Using VASP 6.6.1 with PBE+rVV10L, we calculated the density, volume per atom and band gap of 9 crystals that contain boron. The table summarizes the values. The mean atomic mass in the table is not a result of the calculations. It follows directly from the formula.

```
crystal    structure  density (g/cm³)  mean atomic mass (u)  volume per atom (Å³)  band gap (eV)
AlBN2           P3m1            3.286                    16                  8.31            4.2
AlBN2          P-6m2            2.137                    16                 12.78            2.4
BP       zinc blende            2.968                    21                 11.69            1.2
Ca3BN3        P4/mmm            2.807                    25                 14.63            0.5
AlBP2          P-4m2            2.602                    25                 15.91            0.6
YB2           P6/mmm            5.091                    37                 12.02            0.0
B2SbN          P-6m2            4.185                    39                 15.61            0.0
LuB2          P6/mmm            9.784                    66                 11.12            0.0
InBSbP           R3m            5.237                    70                 22.07            0.4
```

Of the crystals in the table, LuB2 has the highest density, at 9.784 g/cm³, and AlBN2 (P-6m2) has the lowest, at 2.137 g/cm³. The mean atomic mass and the density mostly move in the same direction. A crystal with a higher mean atomic mass usually also has a higher density. Compare AlBP2 and AlBN2 (P3m1): the mean atomic mass is higher for AlBP2 (25 u as opposed to 16 u), yet the density of AlBP2 is lower, at 2.602 g/cm³ against 3.286 g/cm³. AlBP2 has heavier atoms than AlBN2 (P3m1), which on its own would raise its density. Its atoms, however, take up more room: 15.91 Å³ per atom for AlBP2 against 8.31 Å³ for AlBN2 (P3m1). Because density is the ratio of mass to volume per atom, the volume difference decides the comparison. The 3 crystals that contain aluminium have a mean density of 2.675 g/cm³. For the others, the mean is 5.012 g/cm³.